### Calculated outward shift of the neighbours and maximum shift of a host atom of point defects in crystals that contain antimony

The table gives outward shift of the neighbours and maximum shift of a host atom for 17 point defects in crystals that contain antimony, calculated with PET-OMat-S+D3(BJ) in UPET.

| crystal | crystal structure | defect | mean outward shift of neighbours (Å) | max. shift of a host atom (Å) |
|---|---|---|---|---|
| MgZnGe2Sb4 | I-4 | Ge vacancy (site 2 of 2), cell of 31 atoms | −0.605 | 0.62 |
| Al2GaInSb4 | Pm | In vacancy, cell of 31 atoms | −0.507 | 0.55 |
| GaInSb2 | P-4m2 | Ga vacancy (site 1 of 2), cell of 23 atoms | −0.406 | 0.50 |
| Ga5SbAsP3 | R3m | P vacancy (site 3 of 3), cell of 29 atoms | −0.262 | 0.55 |
| SbSeBr | Pnma | Se-on-Br antisite, cell of 24 atoms | −0.211 | 0.22 |
| Sb2Te2Se | P1 | Te vacancy (site 1 of 4), cell of 29 atoms | −0.136 | 0.25 |
| Y3Au3Sb4 | I-43d | Sb vacancy, cell of 39 atoms | −0.130 | 0.13 |
| Cd2Sb2Te5 | P-3m1 | Sb vacancy, cell of 35 atoms | −0.084 | 0.45 |
| BiSbTe3 | P2_1/m | Te vacancy (next to 3 Bi and 3 Sb), cell of 29 atoms | −0.083 | 0.28 |
| BiSbTe2 | P3m1 | Te vacancy (site 1 of 6), cell of 35 atoms | −0.080 | 0.20 |
| AlIn3SbP3 | Amm2 | Al-on-Sb antisite, cell of 32 atoms | −0.073 | 0.17 |
| Al3GaBiSb3 | Pmm2 | Sb-on-Bi antisite, cell of 32 atoms | −0.058 | 0.06 |
| Y4Bi3Sb | Pm-3m | Sb-on-Bi antisite, cell of 32 atoms | −0.033 | 0.03 |
| AlInBiSb | R3m | In-on-Sb antisite, cell of 28 atoms | −0.024 | 0.10 |
| AlInSbAs | Pmm2 | As-on-In antisite, cell of 32 atoms | −0.023 | 0.07 |
| BiSb3Te4Se2 | – | Sb-on-Se antisite (site 2 of 2), sheet, cell of 20 atoms | −0.018 | 0.12 |
| BiSb3Te3Se3 | Cm | Se-on-Sb antisite (next to 3 Se and 3 Te), cell of 30 atoms | 0.008 | 0.27 |

A larger maximum shift of a host atom tends to go with a smaller outward shift of the neighbours, though not in every case. Not every pair follows the tendency. The Se-on-Sb antisite in BiSb3Te3Se3 has a larger maximum shift of a host atom than the Sb vacancy in Y3Au3Sb4 (0.27 Å and 0.13 Å), but its outward shift of the neighbours is larger (0.008 Å and −0.130 Å).